## Calculated mean nearest-neighbour distance and density of crystals of four elements

Below are 16 crystals of four elements with their mean nearest-neighbour distance and density. The values come from WC calculations in SIESTA.

| crystal | structure | mean nearest-neighbour distance (Å) | density (g/cm³) |
|---|---|---|---|
| Li3AlGa2S6 | C2/m | 2.49 | 3.2 |
| NaLiSc2O4 | C2/m | 2.15 | 3.5 |
| BaTiB2O6 | R-3 | 1.58 | 4.2 |
| BaCa2PbSe | P4/mmm | 3.03 | 4.6 |
| Cs2AgSbI6 | P4/mmm | 3.17 | 4.9 |
| Sc2AlGaN4 | Cm | 2.12 | 4.9 |
| ZnGeSeC | I2_12_12_1 | 2.11 | 5.6 |
| BaSr2Zr3O9 | Cmmm | 2.23 | 5.7 |
| Sr2CoNiO5 | P4/mmm | 2.01 | 5.8 |
| BaCaNb2O6 | P4/mmm | 2.17 | 5.8 |
| GaIn3Te2Se2 | F222 | 2.89 | 6.0 |
| MnCoRu2O6 | R3 | 1.93 | 6.9 |
| Ba2HfTiO6 | P4/mmm | 2.17 | 7.4 |
| La3TiBi2O9 | Cmmm | 2.16 | 7.5 |
| Ni2Pt2Si3Ge | Pm | 2.34 | 9.9 |
| ZrHfCN | Pm | 2.27 | 10.1 |

At 10.1 g/cm³, the density of ZrHfCN is the highest in the table. That of Li3AlGa2S6, 3.2 g/cm³, is the lowest. No consistent trend connects the mean nearest-neighbour distance with the density in the table. A similar mean nearest-neighbour distance need not mean a similar density: NaLiSc2O4 and La3TiBi2O9 have mean nearest-neighbour distances of 2.15 Å and 2.16 Å but densities of 3.5 g/cm³ and 7.5 g/cm³.